Computed estimated Vickers hardness, Debye temperature and mean nearest-neighbour distance of selected crystals that contain boron

This table collects calculated estimated Vickers hardness, Debye temperature and mean nearest-neighbour distance for 9 crystals that contain boron, obtained with PBEsol in VASP.

| crystal | estimated Vickers hardness (GPa) | elastic Debye temperature (K) | mean nearest-neighbour distance (Å) |
|---|---|---|---|
| AlB3P4 (P-43m) | 15 | 831.6 | 2.05 |
| GaB3SbAs3 (Pmm2) | 12 | 492.1 | 2.17 |
| B2SbAs (R3m) | 15 | 545.6 | 2.12 |
| AlB2N3 (Cmc2_1) | 33 | 1347.3 | 1.63 |
| AlBSbP (P3m1) | 9 | 463.1 | 2.15 |
| B3SbAsP (Imm2) | 18 | 647.3 | 2.06 |
| B4SbAs3 (P-43m) | 17 | 604.8 | 2.11 |
| GaB2SbP2 (P3m1) | 12 | 535.3 | 2.11 |
| B2PN (P-4m2) | 32 | 1304.1 | 1.73 |

Crystals with a larger mean nearest-neighbour distance mostly have a lower Debye temperature. Compared with AlBSbP, GaB3SbAs3 has a larger mean nearest-neighbour distance (2.17 Å against 2.15 Å) but a higher Debye temperature (492.1 K against 463.1 K), which runs against the trend. GaB3SbAs3 has the largest mean nearest-neighbour distance in the table, 2.17 Å, and AlB2N3 has the smallest, 1.63 Å.